Comparison of effective electron mass and Debye temperature across crystals of space group P4/mmm

The following values of effective electron mass and Debye temperature were computed for 7 crystals of space group P4/mmm. All calculations were performed with PBE in VASP.

```
crystal    electron mass (mₑ)  elastic Debye temperature (K)
LiAgCl2                 0.309                            209
RbKIBr                  0.368                            130
Ca6BiPCl6               0.474                            303
BaSrCl4                 0.483                            204
KCuO                    0.536                            327
BaSrF4                  0.541                            308
ZrTiPb2O6               0.800                            451
```

The effective electron mass ranges from 0.309 mₑ for LiAgCl2 to 0.800 mₑ for ZrTiPb2O6. The effective electron mass and the Debye temperature are seen to rise together in most cases, so that crystals with a larger effective electron mass tend to show a higher Debye temperature. An exception to this is found in RbKIBr and LiAgCl2. The effective electron mass of RbKIBr is larger (0.368 mₑ against 0.309 mₑ), yet its Debye temperature is lower, at 130 K compared with 209 K. The 3 crystals that contain chlorine have a mean effective electron mass of 0.422 mₑ, whereas the mean for the others is 0.561 mₑ.